The table below holds the bulk modulus, mean nearest-neighbour distance, density and Young's modulus of 12 crystals of space group C222. All values were calculated with SevenNet-l3i5 in SevenNet 0.13.0.

```
crystal,bulk modulus (GPa),mean nearest-neighbour distance (Å),density (g/cm³),Young's modulus (GPa)
Hf2SiGeO8,191.4,1.88,6.729,169.0
Hf3NbO8,179.7,2.07,7.418,93.5
Ti3NbSi8,162.3,2.55,4.448,172.6
YCoNi3B,159.5,2.25,7.479,162.5
ZrHf2TaSi8,140.7,2.63,7.484,189.5
HfTa2Ge6,130.8,2.68,10.665,183.0
ZrHf3Si8,114.9,2.67,7.262,163.5
NbSi4Ge6Sn,66.3,2.45,4.459,53.5
CoNiSn8,59.0,2.70,7.712,35.2
Al5InSb2As4,58.0,2.56,4.072,64.2
AuHgGe8,56.7,2.64,7.734,26.3
CuAuSn8,48.0,2.83,7.888,23.2
```

In the table, the highest Young's modulus belongs to ZrHf2TaSi8 (189.5 GPa) and the lowest Young's modulus to CuAuSn8 (23.2 GPa). The Young's modulus and the bulk modulus tend to increase together across the table. A counterexample is HfTa2Ge6, whose Young's modulus of 183.0 GPa is higher than the 93.5 GPa of Hf3NbO8, while its bulk modulus, 130.8 GPa, is lower than the 179.7 GPa found for Hf3NbO8. ZrHf2TaSi8 and Hf2SiGeO8 form another exception. Although the Young's modulus of ZrHf2TaSi8 is higher (189.5 GPa against 169.0 GPa), its bulk modulus is lower (140.7 GPa against 191.4 GPa).